The table covers 15 crystals of space group P2/m that contain selenium. Its columns give the lattice parameter b and mean nearest-neighbour distance, computed with vdW-DF-cx in SIESTA.

| crystal | b (Å) | mean nearest-neighbour distance (Å) |
|---|---|---|
| CaY2Te2Se2 | 4.259 | 2.891 |
| Pb8SeS7 | 4.232 | 2.981 |
| HfTeSe | 3.804 | 2.736 |
| GeSnSe4 | 3.776 | 2.659 |
| ZrTiSn2Se8 | 3.757 | 2.668 |
| HfSeS | 3.661 | 2.581 |
| TiPtSe4 | 3.658 | 2.560 |
| TaPtSe4 | 3.644 | 2.576 |
| NbPtSe4 | 3.644 | 2.575 |
| HfTaSe4 | 3.599 | 2.628 |
| WSnSe4 | 3.598 | 2.587 |
| VPtSe4 | 3.595 | 2.530 |
| WPbSe4 | 3.546 | 2.602 |
| PtWSe4 | 3.545 | 2.549 |
| PdWSe4 | 3.512 | 2.538 |

The lattice parameter b ranges from 3.512 Å for PdWSe4 to 4.259 Å for CaY2Te2Se2. On the whole, a crystal with a larger mean nearest-neighbour distance also has a larger lattice parameter b. This is a tendency, not a law. WPbSe4 and TiPtSe4 break the pattern. With 2.602 Å against 2.560 Å, WPbSe4 has the larger mean nearest-neighbour distance. Its lattice parameter b of 3.546 Å is smaller than the 3.658 Å of TiPtSe4.